Calculated minimum direct gap, electron affinity and ionisation energy for films with (100) faces

The 6 films with (100) faces in this table are compared by minimum direct gap, electron affinity and ionisation energy. The calculations used r2SCAN and were run in the unnamed plane-wave code. Structural relaxation preceded the calculations and was done with PBEsol.

| crystal | crystal structure | film | minimum direct gap (eV) | electron affinity (eV) | ionisation energy (eV) |
|---|---|---|---|---|---|
| Sr2ZrHfO6(100) | I4/m | 8.6 Å | 4.23 | 1.908 | 6.106 |
| Li3PS4(100) | I-42m | 11.1 Å | 2.64 | 3.334 | 5.958 |
| Y2O3(100) | C2/m | 4.5 Å | 3.60 | 1.645 | 5.246 |
| In2CuAgS4(100) | I-4 | 14.0 Å | 1.24 | 4.130 | 5.239 |
| In5Sb2P3(100) | I-4m2 | 8.7 Å | 0.93 | 3.936 | 4.869 |
| In5Bi2P3(100) | I-4m2 | 4.4 Å | 0.91 | 3.573 | 4.483 |

Sr2ZrHfO6(100) has the largest minimum direct gap in the table (4.23 eV). The smallest minimum direct gap is found for In5Bi2P3(100) (0.91 eV). In most of the table, where the ionisation energy is higher, the minimum direct gap is larger as well. Li3PS4(100) and Y2O3(100) run against this tendency. Although the ionisation energy of Li3PS4(100) is higher, 5.958 eV as against 5.246 eV, its minimum direct gap (2.64 eV) is smaller than that of Y2O3(100) (3.60 eV). Averaged over the 3 crystals that contain indium, the minimum direct gap is 1.03 eV, compared with 3.49 eV for the rest.